Results for films with (11-20) faces: surface energy and mean nearest-neighbour distance

The following table holds calculated surface energy and mean nearest-neighbour distance for 11 films with (11-20) faces. The calculations used PET-OMAD-S and were run in UPET 0.3.1.

| crystal | crystal structure | film | surface energy (J/m²) | mean nearest-neighbour distance (Å) |
|---|---|---|---|---|
| TiB2(11-20) | P6/mmm | 7.5 Å | 4.04 | 1.9162 |
| WMoC(11-20) | P3m1 | 7.6 Å | 3.38 | 2.0629 |
| Nb2CN(11-20) | P-6m2 | 6.0 Å | 2.72 | 2.1038 |
| TaNbN2(11-20) | P-6m2 | 6.0 Å | 2.53 | 2.0701 |
| TaS(11-20) | WC type | 6.5 Å | 1.24 | 2.4524 |
| MgZnO2(11-20) | R3m | 8.2 Å | 1.24 | 1.9179 |
| NaBeAs(11-20) | P6_3/mmc | 5.7 Å | 0.92 | 2.3583 |
| GaAlP2(11-20) | P3m1 | 3.9 Å | 0.77 | 2.2939 |
| Ga5As3P2(11-20) | R3m | 6.0 Å | 0.75 | 2.3877 |
| MgS2(11-20) | R-3m | 15.9 Å | 0.65 | 2.2380 |
| Na3LiS4(11-20) | P-6m2 | 10.8 Å | 0.37 | 2.4193 |

With 4.04 J/m², TiB2(11-20) has the highest surface energy of all, while the surface energy of Na3LiS4(11-20), 0.37 J/m², is the lowest in the table. A larger mean nearest-neighbour distance is, for the most part, accompanied by a lower surface energy. Compare TaS(11-20) and MgS2(11-20): the first has the larger mean nearest-neighbour distance, 2.4524 Å against 2.2380 Å, but its surface energy is higher, 1.24 J/m² against 0.65 J/m². Taking the 3 crystals that contain sulfur as a group, their mean surface energy is 0.75 J/m², against 2.04 J/m² for all others. Similar mean nearest-neighbour distances, 1.9162 Å and 1.9179 Å, go with clearly different surface energies in TiB2(11-20) and MgZnO2(11-20): 4.04 J/m² and 1.24 J/m².